I ran r2SCAN+rVV10 calculations in VASP for 13 crystals of two elements, and the table gives the resulting Fermi velocity, degree of spin polarisation near the Fermi level and net spin moment per atom. The geometries came from an earlier relaxation with PBEsol. The mean atomic mass was derived from the formula rather than from the runs.

\begin{tabular}{lrrrrr}
\hline
crystal & structure & mean atomic mass (u) & mean Fermi velocity (×10⁵ m/s) & degree of spin polarisation (\%) & net moment per atom (μB) \\
\hline
FeO & rock salt & 35.92 & 3.4 & 99.9 & 2.0 \\
SmS & rock salt & 91.21 & 1.6 & 82.7 & 2.9 \\
Fe3Pd & Cu3Au type & 68.49 & 3.0 & 74.3 & 2.2 \\
FePd & NiAs type & 81.13 & 3.6 & 72.5 & 1.7 \\
FeCo & R-3m & 57.39 & 3.6 & 66.9 & 2.2 \\
CrB2 & P6/mmm & 24.54 & 3.5 & 61.9 & 0.6 \\
CoCu & Cmmm & 61.24 & 4.5 & 57.3 & 0.9 \\
CoAg & WC type & 83.40 & 5.7 & 48.0 & 0.9 \\
MnFe & CsCl type & 55.39 & 3.9 & 41.0 & 1.7 \\
Fe3Rh & Fm-3m & 67.61 & 5.7 & 36.7 & 2.4 \\
CoGe & CsCl type & 65.78 & 7.8 & 31.6 & 0.5 \\
Fe3Si & Fm-3m & 48.91 & 4.1 & 29.2 & 1.5 \\
MnNi3 & Cu3Au type & 57.75 & 4.2 & 25.0 & 1.4 \\
\hline
\end{tabular}

There was a general tendency for a higher degree of spin polarisation near the Fermi level to go with a lower Fermi velocity. One exception was CoAg: its degree of spin polarisation near the Fermi level was higher than that of Fe3Si (48.0 % against 29.2 %), yet its Fermi velocity was higher (5.7 ×10⁵ m/s against 4.1 ×10⁵ m/s). I found a further exception in Fe3Rh compared with MnNi3. The degree of spin polarisation near the Fermi level of Fe3Rh was higher (36.7 % vs. 25.0 %), but the Fermi velocity of Fe3Rh was higher (5.7 ×10⁵ m/s vs. 4.2 ×10⁵ m/s). Of all the crystals in the table, FeO came out with the highest degree of spin polarisation near the Fermi level, 99.9 %, while MnNi3 came out with the lowest degree of spin polarisation near the Fermi level, 25.0 %.